### Maximum lasting d-shell moment, maximum instantaneous d-shell moment and Sommerfeld coefficient in a set of crystals of space group Cmcm

The table covers 19 crystals of space group Cmcm. Its columns give the maximum lasting d-shell moment, maximum instantaneous d-shell moment and Sommerfeld coefficient, computed with PBEsol+DMFT in w2dynamics. Structural relaxation was done first, with r2SCAN, not with the method used for the values here. The DMFT results are for the paramagnetic state at 600 K. Mean atomic mass comes from the chemical formula alone. No calculation was needed for it.

| crystal | max. lasting moment of a d shell (μB) | max. instantaneous moment of a d shell (μB) | Sommerfeld coefficient γ (mJ/(K²·mol of atoms)) | mean atomic mass (u) |
|---|---|---|---|---|
| NbB | 0.000 | 1.683 | 0.652 | 51.86 |
| NiB | 0.028 | 1.054 | 0.719 | 34.75 |
| Ni2W | 0.030 | 1.046 | 1.077 | 100.41 |
| W3Mo | 0.037 | 1.710 | 1.064 | 161.87 |
| TiSi | 0.063 | 1.641 | 0.913 | 37.98 |
| MoSi2 | 0.075 | 1.681 | 0.947 | 50.71 |
| NiC | 0.087 | 1.037 | 1.605 | 35.35 |
| NbSi | 0.087 | 1.723 | 1.484 | 60.50 |
| Al2Ru | 0.092 | 1.386 | 0.803 | 51.68 |
| Ta3Mo | 0.103 | 1.734 | 2.282 | 159.70 |
| Nb3Mo | 0.128 | 1.763 | 2.581 | 93.67 |
| SrPdS2O | 0.161 | 0.958 | 1.688 | 54.83 |
| NiCu2 | 0.172 | 0.974 | 1.580 | 61.93 |
| CaPdS2O | 0.191 | 0.964 | 1.835 | 45.32 |
| Ti3Ru | 0.210 | 1.677 | 2.552 | 61.17 |
| CrB | 0.216 | 1.873 | 2.062 | 31.40 |
| Ti2AlO5 | 0.222 | 1.254 | 1.161 | 25.34 |
| TiCu2 | 0.318 | 1.693 | 1.438 | 58.32 |
| V3Mo | 0.369 | 1.930 | 3.865 | 62.19 |

Crystals with a larger Sommerfeld coefficient tend to have a larger maximum lasting d-shell moment as well. The rule is not strict. Compare Ta3Mo and Ti2AlO5. Ta3Mo has the larger Sommerfeld coefficient, 2.282 mJ/(K²·mol of atoms) against 1.161 mJ/(K²·mol of atoms). But its maximum lasting d-shell moment, 0.103 μB, is smaller than the 0.222 μB of Ti2AlO5.